## Calculated Young's modulus and volume per atom of crystals of space group C2/m

This table gives calculated values, not measured ones: the Young's modulus and volume per atom of 16 crystals of space group C2/m, obtained with PET-OMat-S in UPET 0.3.1.

| crystal | Young's modulus (GPa) | volume per atom (Å³) |
|---|---|---|
| CrWB8 | 514.42 | 8.056 |
| W6C5 | 445.22 | 11.044 |
| VReSi4 | 393.83 | 12.920 |
| TaMnSi4 | 309.59 | 13.257 |
| Ti2Ta4NbVB8 | 305.09 | 11.743 |
| NbV2RuO8 | 245.34 | 10.937 |
| Ni7Pd | 222.62 | 11.404 |
| Fe3Ni2Pd | 162.51 | 12.150 |
| Na2CoSnO4 | 143.44 | 11.815 |
| Na2TaO3 | 138.32 | 12.050 |
| Ti5Te2Se2 | 108.56 | 19.980 |
| Ni5Te8 | 78.24 | 21.515 |
| RbKLa2S4 | 53.63 | 30.331 |
| Li2IrO3 | 51.99 | 13.228 |
| RbKLa2Te4 | 34.30 | 40.796 |
| CsYZn8 | 29.60 | 24.783 |

- CsYZn8 marks the lower end of the Young's modulus values with 29.60 GPa, and CrWB8 the upper end with 514.42 GPa.
- Crystals with a higher Young's modulus mostly have a smaller volume per atom.
- TaMnSi4 departs from this tendency: its Young's modulus is higher than that of Na2CoSnO4 (309.59 GPa against 143.44 GPa), yet its volume per atom is larger (13.257 Å³ against 11.815 Å³).
- Likewise, VReSi4 reaches a higher Young's modulus than Ni7Pd, 393.83 GPa compared with 222.62 GPa, while its volume per atom is larger, with 12.920 Å³ for VReSi4 and 11.404 Å³ for Ni7Pd.